## Point defects in crystals that contain gallium: substitution energy, distance to the site's neighbours and maximum gap near the Fermi level

Listed here are substitution energy, distance to the site's neighbours and maximum gap near the Fermi level for 12 point defects in crystals that contain gallium. They were obtained from calculations with the unnamed code at the PBEsol level.

| crystal | crystal structure | defect | substitution energy (eV) | mean distance to neighbours (Å) | max. gap near the Fermi level (eV) |
|---|---|---|---|---|---|
| GaInO3 | Cm | Si-doped, cell of 30 atoms | -2.151 | 1.83 | 1.2 |
| Ga4CdO7 | C2/c | Si-doped, cell of 24 atoms | -1.631 | 1.66 | 2.0 |
| GaIn3P4 | Amm2 | Al-doped, cell of 32 atoms | -0.399 | 2.41 | 0.7 |
| GaCd2AgTe4 | I-42m | Al-doped, cell of 32 atoms | -0.322 | 2.63 | 0.5 |
| Y3Al2GaIn2N8 | Cm | Zr-doped, cell of 32 atoms | -0.264 | 2.24 | 1.0 |
| Al2Ga2SbAs3 | Amm2 | Zn-doped, cell of 48 atoms | 0.711 | 2.48 | 0.3 |
| GaAlP2 | R3m | Ge-doped, cell of 28 atoms | 1.043 | 2.41 | 0.5 |
| Ga5As3P2 | R3m | Bi-doped, cell of 40 atoms | 1.408 | 2.61 | 0.4 |
| GaN | zinc blende | P-doped, cell of 54 atoms | 2.368 | 2.19 | 1.3 |
| GaP | zinc blende | Re-doped, cell of 32 atoms | 2.452 | 2.28 | 0.6 |
| YGaO3 | P6_3cm | Se-doped, cell of 30 atoms | 4.362 | 2.29 | 2.2 |
| Al4GaInN6 | Cm | C-doped, cell of 48 atoms | 4.754 | 1.99 | 2.0 |

The substitution energy ranges from -2.151 eV for Si-doped GaInO3 to 4.754 eV for C-doped Al4GaInN6. The maximum gap near the Fermi level and the substitution energy show no consistent trend with respect to each other here. Only neutral defects are considered. Atoms are exchanged with the pure elements.